## Crystals of space group C2 compared by band gap, density and volume per atom

Calculated values of band gap, density and volume per atom are tabulated for 9 crystals of space group C2. The method is AM05 and the program VASP. The mean atomic mass needs no calculation beyond the formula itself.

```
crystal    band gap (eV)  mean atomic mass (u)  density (g/cm³)  volume per atom (Å³)
Si3GeO8              4.7                  23.7             2.58                 15.30
GeC3O8               3.9                  19.7             3.65                  8.98
Li4ZrPbO6            2.6                  35.2             5.61                 10.42
Zn4Te2SeS            1.0                  78.5             5.33                 24.47
Si5Ge6Sn             0.5                  57.9             4.26                 22.56
Al3GaOs2             0.4                  88.5            10.66                 13.78
RhRu                 0.0                 102.0            12.79                 13.24
W2Mo4Si3             0.0                  92.9             8.95                 17.23
Mg10GeBi             0.0                  43.7             3.24                 22.43
```

On the whole, the mean atomic mass is lower where the band gap is larger. Compare Zn4Te2SeS with Mg10GeBi: the band gap is 1.0 eV and 0.0 eV respectively, so Zn4Te2SeS has the larger band gap, yet its mean atomic mass is higher (78.5 u against 43.7 u). The mean band gap is 3.7 eV over the 3 crystals that contain oxygen and 0.3 eV over the remainder.